**Computed effective electron mass, effective hole mass and minimum direct gap of selected crystals of space group R3m**

For 18 crystals of space group R3m, the effective electron mass, effective hole mass and minimum direct gap were calculated with the unnamed code at the r2SCAN level. The results are given in the table. The crystal structures had been relaxed beforehand with PBE. The mean atomic mass was determined from the formula of each crystal, not from the calculations.

```
crystal      electron mass (mₑ)  mean atomic mass (u)  hole mass (mₑ)  minimum direct gap (eV)
MgAlInO4                   0.32                  32.9           2.660                     3.27
ScInCdO4                   0.27                  48.0           2.298                     1.64
Zn2Al2CdO6                 0.34                  35.7           1.455                     1.06
InGaZnO4                   0.21                  44.8           1.168                     1.58
HfSi6C7                    1.06                  30.8           0.790                     1.57
V2MnCoSb2                  0.57                  76.5           0.725                     0.36
Si4PbC5                    0.37                  38.0           0.599                     1.17
Si6SnC7                    0.44                  26.5           0.599                     2.79
Si6GeC7                    0.41                  23.2           0.584                     3.50
AlInP2                     0.38                  50.9           0.337                     1.67
Al5Sb2P3                   0.36                  47.1           0.297                     0.81
Al3GaInAs5                 0.08                  64.0           0.213                     0.77
Cd5Te4Se                   0.09                 115.1           0.211                     0.79
SnC                        0.08                  65.4           0.200                     0.91
Y2Ni2BiSb                  0.74                 104.3           0.195                     1.13
Cd3Hg2SeS4                 0.06                  94.6           0.178                     0.38
GeSnTeSe                   0.23                  99.5           0.123                     0.53
Al2Ga2InSb5                0.03                  91.7           0.084                     0.30
```

The largest minimum direct gap in the table is found for Si6GeC7 (3.50 eV), and the smallest for Al2Ga2InSb5 (0.30 eV). A larger minimum direct gap is, in most cases, accompanied by a lower mean atomic mass. AlInP2 goes against this: its minimum direct gap is larger than that of Zn2Al2CdO6 (1.67 eV against 1.06 eV), yet its mean atomic mass is higher (50.9 u against 35.7 u). When the crystals are divided according to whether they contain silicon, mean minimum direct gaps of 2.26 eV (for the 4 that do) and 1.09 eV (for the others) are found. Whether all of these crystals can be made is not shown by calculations of this kind, and some of them exist only on paper.